The minimum direct gaps in this table come from PBEsol calculations in GPAW 26.7.0 and cover 19 crystals that contain lithium. I used structures that had already been relaxed with r2SCAN. I took the mean atomic mass straight from the formula, not from the calculations.

| crystal | mean atomic mass (u) | minimum direct gap (eV) |
|---|---|---|
| LiNbS3 (R3c) | 39.2 | 1.01 |
| LiInO2 (I4_1/amd) | 38.4 | 2.44 |
| LiMgP (half-Heusler) | 20.7 | 2.39 |
| LiSiBO4 (I-4) | 15.7 | 7.11 |
| Li2In2SeS3 (C2) | 52.3 | 1.96 |
| Li2BeSnS4 (I-4) | 33.7 | 2.50 |
| LiScS2 (P3m1) | 29.0 | 2.42 |
| LiTaO3 (R3c) | 47.2 | 3.65 |
| Li2Te (antifluorite) | 47.2 | 3.11 |
| LiTa2AgS6 (R3) | 66.9 | 1.02 |
| LiAlSe2 (I-42d) | 48.0 | 2.99 |
| LiTa2AgO6 (R3) | 57.3 | 2.24 |
| Li2CdSnS4 (Pmn2_1) | 46.7 | 1.94 |
| Li2GeO3 (Cmc2_1) | 22.4 | 3.92 |
| LiNbSe3 (R3c) | 67.4 | 0.81 |
| LiGeBO4 (I-4) | 22.1 | 5.16 |
| LiPbBO4 (I-4) | 41.3 | 1.83 |
| LiSi2N3 (Cmc2_1) | 17.5 | 5.57 |
| LiNbO3 (R3c) | 29.6 | 3.40 |

I see a general tendency for a larger minimum direct gap to go with a lower mean atomic mass. One case against the trend: for LiTaO3 the minimum direct gap is 3.65 eV and the mean atomic mass is 47.2 u, for LiMgP the minimum direct gap is 2.39 eV and the mean atomic mass is 20.7 u. The larger minimum direct gap here comes with the higher mean atomic mass. LiNbS3 and LiTa2AgS6 are close in minimum direct gap, at 1.01 eV and 1.02 eV, yet their mean atomic masses are 39.2 u and 66.9 u.